## Calculated substitution energy and density of states near the Fermi level of tantalum-doped crystals

In the table that follows, 8 tantalum-doped crystals are listed together with their substitution energy and density of states near the Fermi level, as calculated with r2SCAN+D3(BJ) in VASP.

```
crystal	crystal structure	defect	substitution energy (eV)	DOS within 0.4 eV of the Fermi level (states/eV per atom)
Zr2TiSe6	C2/m	Ta-doped, cell of 27 atoms	2.055	0.310
Hf3Te2S4	P3m1	Ta-doped, cell of 36 atoms	2.662	0.265
TiSe2	R-3m	Ta-doped, cell of 36 atoms	1.064	0.339
ZrPt2Se6	P-3m1	Ta-doped, cell of 36 atoms	2.195	0.182
NbTe2	C2/m	Ta-doped, cell of 27 atoms	0.403	0.394
NbReW2S8	Pmm2	Ta-doped, cell of 24 atoms	-0.806	0.352
NbS2	CdI2 type	Ta-doped, cell of 27 atoms	-0.104	0.487
ZrTe2	CdI2 type	Ta-doped, cell of 27 atoms	2.242	0.326
```

In general, a higher density of states near the Fermi level is accompanied by a lower substitution energy, although the relation is not strict. Comparison of Ta-doped Hf3Te2S4 with Ta-doped ZrPt2Se6 shows a departure from this pattern. The density of states near the Fermi level of Ta-doped Hf3Te2S4 is higher (0.265 states/eV per atom compared with 0.182 states/eV per atom), whereas its substitution energy is higher (2.662 eV compared with 2.195 eV). The 3 crystals that contain niobium have a mean substitution energy of -0.169 eV, while the mean for the remaining crystals is 2.044 eV. The values of the substitution energy extend from -0.806 eV, obtained for Ta-doped NbReW2S8, up to 2.662 eV, obtained for Ta-doped Hf3Te2S4.